The workflow computed minimum direct gap and lattice parameter a for 6 crystals of space group P-6m2 that contain nitrogen. It used PBE as the method and CP2K 2026.2 as the program. The results are collected in the following table.

| crystal | minimum direct gap (eV) | a (Å) |
|---|---|---|
| YNbSN2 | 0.44 | 3.6900 |
| InAlN2 | 1.07 | 3.5920 |
| GaAlN2 | 1.62 | 3.3264 |
| Sc3AlN4 | 1.71 | 3.6538 |
| ScAlN2 | 1.72 | 3.5416 |
| AlBN2 | 2.91 | 2.8896 |

The minimum direct gap ranges from 0.44 eV for YNbSN2 to 2.91 eV for AlBN2. Crystals with a larger minimum direct gap mostly have a smaller lattice parameter a. Compare Sc3AlN4 with InAlN2. The minimum direct gap is 1.71 eV for Sc3AlN4 and 1.07 eV for InAlN2, so it is larger for Sc3AlN4. The lattice parameter a is 3.6538 Å for Sc3AlN4 and 3.5920 Å for InAlN2, which is larger for Sc3AlN4.